**Exercise: net spin moment per atom, work function and density of states near the Fermi level of films that contain iron**

This exercise uses calculated data for 17 films that contain iron. The table gives net spin moment per atom, work function and density of states near the Fermi level, obtained with WC in SIESTA. All crystal structures had been optimized with PBEsol before the calculations.

| crystal | crystal structure | film | net moment per atom (μB) | work function (eV) | DOS within 0.2 eV of the Fermi level (states/eV per atom) |
|---|---|---|---|---|---|
| Fe3Pt(111) | Cu3Au type | 8.5 Å | 2.2 | 4.8 | 1.14 |
| Fe5Co4Ni(110) | P4/mmm | 7.9 Å | 2.2 | 4.7 | 0.69 |
| Fe2CoPt(001) | Cmcm | 4.1 Å | 2.1 | 4.8 | 0.79 |
| Fe2CoNi(110) | P4/mmm | 4.1 Å | 2.1 | 4.7 | 0.73 |
| Fe3Sn(0001) | P6_3/mmc | 4.3 Å | 1.9 | 4.4 | 1.17 |
| FeCo2Ni(100) | I-4m2 | 5.2 Å | 1.7 | 4.4 | 1.11 |
| FePt(110) | P4/mmm | 11.4 Å | 1.7 | 4.9 | 0.87 |
| Fe3Si(110) | Fm-3m | 5.9 Å | 1.6 | 4.7 | 0.91 |
| Fe2Ni3Pt(110) | P4/mmm | 3.6 Å | 1.4 | 4.6 | 1.09 |
| FeNi2(110) | I4/mmm | 8.7 Å | 1.4 | 4.5 | 0.93 |
| AlFeCo2(110) | Heusler | 4.0 Å | 1.2 | 4.6 | 1.04 |
| Fe3NiP2(100) | Pmn2_1 | 5.3 Å | 0.9 | 4.5 | 0.93 |
| FeBi2(101) | I4/mcm | 10.9 Å | 0.8 | 3.9 | 0.92 |
| RbZrFeAs2(100) | I-4m2 | 8.4 Å | 0.5 | 3.1 | 0.55 |
| Fe2MoB4(001) | Immm | 12.5 Å | 0.3 | 4.3 | 0.48 |
| V2FeRu(110) | P4/mmm | 4.1 Å | 0.0 | 4.4 | 0.87 |
| Al3Fe2(001) | I4/mmm | 14.2 Å | 0.0 | 3.1 | 0.83 |

Of the crystals in the table, 5 contain cobalt. Their average net spin moment per atom is 1.9 μB. For the remaining crystals the average is 1.1 μB. Next we compare the work function with the net spin moment per atom. Crystals with a larger work function mostly have a larger net spin moment per atom as well. An example against the trend is Fe2Ni3Pt(110) compared with Fe3Sn(0001). With 4.6 eV against 4.4 eV, Fe2Ni3Pt(110) has the larger work function. Its net spin moment per atom, however, is smaller: 1.4 μB against 1.9 μB.